Films that contain oxygen: electron affinity, mean nearest-neighbour distance, band gap and ionisation energy

Calculations with r2SCAN in the unnamed code provided the electron affinity, mean nearest-neighbour distance, band gap and ionisation energy of 7 films that contain oxygen, which are summarized in the table below.

| crystal | crystal structure | film | electron affinity (eV) | mean nearest-neighbour distance (Å) | band gap (eV) | ionisation energy (eV) |
|---|---|---|---|---|---|---|
| Li2MgZrO4(100) | I-4m2 | 4.2 Å | 1.16 | 2.046 | 4.4 | 5.54 |
| KLaTi2O6(100) | I-42m | 8.2 Å | 3.65 | 1.999 | 2.7 | 6.35 |
| AlAgO2(10-10) | P6_3/mmc | 5.0 Å | 3.66 | 1.898 | 1.6 | 5.24 |
| MgCd2O3(11-20) | P3m1 | 8.7 Å | 4.37 | 2.033 | 1.3 | 5.64 |
| GeO2(0001) | P3_221 | 19.0 Å | 4.53 | 1.738 | 4.2 | 8.73 |
| GaBiTeO6(11-20) | P312 | 5.2 Å | 4.81 | 1.891 | 2.7 | 7.53 |
| TiO2(110) | P4_2/mnm | 16.2 Å | 5.58 | 1.891 | 2.0 | 7.60 |

Of all entries, GeO2(0001) shows the smallest mean nearest-neighbour distance, 1.738 Å, and Li2MgZrO4(100) the largest, 2.046 Å. The mean nearest-neighbour distance and the electron affinity tend to move in opposite directions: a larger mean nearest-neighbour distance usually comes with a smaller electron affinity. An exception is found in TiO2(110) and GeO2(0001). The mean nearest-neighbour distance is 1.891 Å for TiO2(110) and 1.738 Å for GeO2(0001), so TiO2(110) has the larger mean nearest-neighbour distance, while its electron affinity, 5.58 eV, is larger than that of GeO2(0001), 4.53 eV. The mean nearest-neighbour distance is almost equal for AlAgO2(10-10) (1.898 Å) and TiO2(110) (1.891 Å), whereas the electron affinity is 3.66 eV for the former and 5.58 eV for the latter.